We calculated the elastic constant C44 and Poisson's ratio of 14 crystals of space group P4/mmm that contain ruthenium. The calculations used PET-OMat-S and were run in UPET 0.3.1.

\begin{tabular}{lrr}
\hline
crystal & C44 (GPa) & Poisson's ratio \\
\hline
HfTiRu4Si4 & 42.1 & 0.358 \\
Ru2SiGe & 69.0 & 0.313 \\
Al7Cu2Ru5 & 103.1 & 0.270 \\
Al6Cu3PtRu2 & 92.6 & 0.301 \\
NiAgRu2 & 113.6 & 0.346 \\
Ga2PtRu & 54.3 & 0.352 \\
TaRu3Si2 & 75.6 & 0.332 \\
ZnRu2Sn & 82.0 & 0.313 \\
V2FeRu & 79.9 & 0.338 \\
HfTaRu4Si4 & 51.1 & 0.357 \\
NiCu2Ru & 96.5 & 0.356 \\
Ti2NiRu & 62.6 & 0.347 \\
Co2IrRu & 195.2 & 0.238 \\
Al3Cu2Ru & 94.7 & 0.278 \\
\hline
\end{tabular}

The highest Poisson's ratio belongs to HfTiRu4Si4, at 0.358. The lowest belongs to Co2IrRu, at 0.238. As a tendency, the elastic constant C44 is lower in crystals whose Poisson's ratio is higher.

NiCu2Ru and Ru2SiGe break the tendency. With 0.356, NiCu2Ru has a higher Poisson's ratio than Ru2SiGe, which has 0.313. Yet the elastic constant C44 of NiCu2Ru, 96.5 GPa, is higher than that of Ru2SiGe, 69.0 GPa. The mean Poisson's ratio is 0.283 for the 3 crystals that contain aluminium, and 0.332 for the others. Whether every crystal in this list can be made is not shown by these calculations. Some are known only on paper.